**Crystals of space group P4mm, density and lattice parameter a**

The table holds the density and lattice parameter a of 10 crystals of space group P4mm. All values are my own calculations with PBEsol+U, run in SIESTA.

| crystal | density (g/cm³) | a (Å) |
|---|---|---|
| HfTiPb2O6 | 9.24 | 4.03 |
| TiSnPb2O6 | 8.47 | 4.02 |
| Ba2TiSnO6 | 6.56 | 5.75 |
| MgHfO3 | 6.18 | 3.94 |
| Ba2ZrTiO6 | 6.14 | 5.76 |
| BaSrCu2S2F2 | 5.36 | 4.01 |
| MgSnO3 | 4.56 | 3.74 |
| Ca2TiSnO6 | 4.46 | 3.92 |
| MgZrO3 | 3.90 | 3.92 |
| MgTiO3 | 3.26 | 3.75 |

The highest density here belongs to HfTiPb2O6, at 9.24 g/cm³. At the other end is MgTiO3, with 3.26 g/cm³. I see the density and the lattice parameter a rising together in most cases: a crystal with a higher density usually has a larger lattice parameter a.

Compare TiSnPb2O6 with Ba2ZrTiO6: the first has the higher density (8.47 g/cm³ against 6.14 g/cm³) and still the smaller lattice parameter a (4.02 Å against 5.76 Å). I get a mean density of 4.47 g/cm³ for the 4 crystals that contain magnesium and 6.71 g/cm³ for the remaining ones. MgHfO3 and Ba2ZrTiO6 are almost equal in density, at 6.18 g/cm³ and 6.14 g/cm³. Their lattice parameters a, 3.94 Å and 5.76 Å, are not. Some of these crystals exist only on paper, and calculations like these do not show which of them can be made.